Using VASP 6.6.1 at the HLE16 level, we obtain the minimum direct gaps for 6 crystals that contain germanium. The table below summarizes them. The crystal structures used here come from an earlier relaxation with r2SCAN. The column of mean atomic masses follows from the formulas and owes nothing to the calculations.

| crystal | structure | minimum direct gap (eV) | mean atomic mass (u) |
|---|---|---|---|
| Cu2GeTeS2 | Imm2 | 0.8 | 65.2 |
| SiGe | P-6m2 | 0.9 | 50.4 |
| SiGe | zinc blende | 1.7 | 50.4 |
| Si4Ge | C2/m | 1.7 | 37.0 |
| ZnGeP2 | I-42d | 1.8 | 50.0 |
| Sc2GeSnO7 | Cm | 4.3 | 35.7 |

A larger minimum direct gap tends to go with a lower mean atomic mass in this table. One exception concerns ZnGeP2 and Si4Ge: ZnGeP2 has the larger minimum direct gap, 1.8 eV compared with 1.7 eV, but its mean atomic mass, 50.0 u, is higher than the 37.0 u of Si4Ge. The minimum direct gap spans a range from 0.8 eV for Cu2GeTeS2 to 4.3 eV for Sc2GeSnO7.